The table lists the change in volume per atom and distance to the site's neighbours of 17 point defects in crystals that contain iodine. All values were calculated with r2SCAN+D3(BJ) in VASP 6.6.1.

| crystal | crystal structure | defect | change in volume (%) | mean distance to neighbours (Å) |
|---|---|---|---|---|
| BiSeI | Pnma | Te-doped, cell of 24 atoms | -0.6 | 3.124 |
| BiI | C2/m | Cl-doped, cell of 24 atoms | -1.3 | 2.807 |
| WAsI | Pm | 25% Nb | 2.9 | 2.838 |
| Li4PbSe2I2 | P4/mmm | 25% Sb | 1.4 | 2.758 |
| HfIN | R-3m | Y-doped, cell of 24 atoms | 2.1 | 2.322 |
| AgIO4 | I-42m | S-doped, cell of 24 atoms | -5.1 | 1.486 |
| PbI2 | P6_3mc | 25% Bi | 0.8 | 3.183 |
| SbSeI | Pnma | 12.5% Te | -0.4 | 3.001 |
| Bi2TeI | R-3m | 25% Cl | -1.3 | 2.830 |
| MgI2 | CdI2 type | Se-doped, cell of 27 atoms | -0.6 | 2.646 |
| SbI3 | R-3 | 12.5% Zn | -2.7 | 2.855 |
| BiSI | Pnma | Pb-doped, cell of 24 atoms | -0.3 | 2.828 |
| CdHgI4 | P-4m2 | 25% Te | -4.7 | 2.812 |
| SbSI | Pnma | Ge-doped, cell of 24 atoms | -0.3 | 2.369 |
| NbI2O | C2 | 25% Ta | -0.5 | 1.941 |
| YCI | C2/m | 12.5% Sc | -1.2 | 2.502 |
| BiTeI | P6_3mc | Se-doped, cell of 24 atoms | -1.9 | 2.913 |

Knowing the change in volume per atom of a crystal in this table says little about its distance to the site's neighbours. The change in volume per atom ranges from -5.1 % for S-doped AgIO4 to 2.9 % for WAsI with 25% Nb.